Calculated volume per atom, density and formation energy for crystals of space group P-3m1 that contain oxygen

Calculations with MACE-MPA-0 in MACE 0.3.16 gave the volume per atom, density and formation energy of 13 crystals of space group P-3m1 that contain oxygen, which are collected in the table. Mean atomic masses follow from the formulas alone and are not part of the computed results.

```
crystal,volume per atom (Å³),mean atomic mass (u),density (g/cm³),formation energy (eV/atom)
Sr2MgNb2PbO9,13.5,49,6.06,-2.7422
MgNb2Pb3O9,13.7,65,7.89,-2.1824
Ca2CdO3,13.9,40,4.79,-2.4660
YBiO3,14.8,69,7.75,-2.4699
Ba2SrHf3O9,14.6,69,7.87,-3.5240
HfTi2O6,9.9,41,6.90,-3.1692
SrHfAl2O6,12.2,42,5.66,-3.1165
MgZn2O3,10.0,34,5.62,-1.8988
Ca4Nb2O9,14.8,33,3.68,-2.9218
YAl2InO6,11.7,35,5.03,-2.8847
Sr3TiNb2O9,13.2,43,5.38,-3.0468
La2LuAl3O9,10.7,45,7.02,-3.3965
LaTiAl2O6,11.7,34,4.79,-3.0209
```

A higher density mostly goes together with a higher mean atomic mass in this table. Against the tendency, MgZn2O3 shows a higher density than Ca2CdO3 (5.62 g/cm³ against 4.79 g/cm³) together with a lower mean atomic mass (34 u against 40 u). Density is the mean atomic mass divided by the volume per atom. The atoms of Ca2CdO3 are heavier than those of MgZn2O3, but each occupies 13.9 Å³, against 10.0 Å³. The larger volume per atom is therefore why Ca2CdO3 is the less dense crystal. Of all entries, MgNb2Pb3O9 has the highest density (7.89 g/cm³) and Ca4Nb2O9 the lowest (3.68 g/cm³).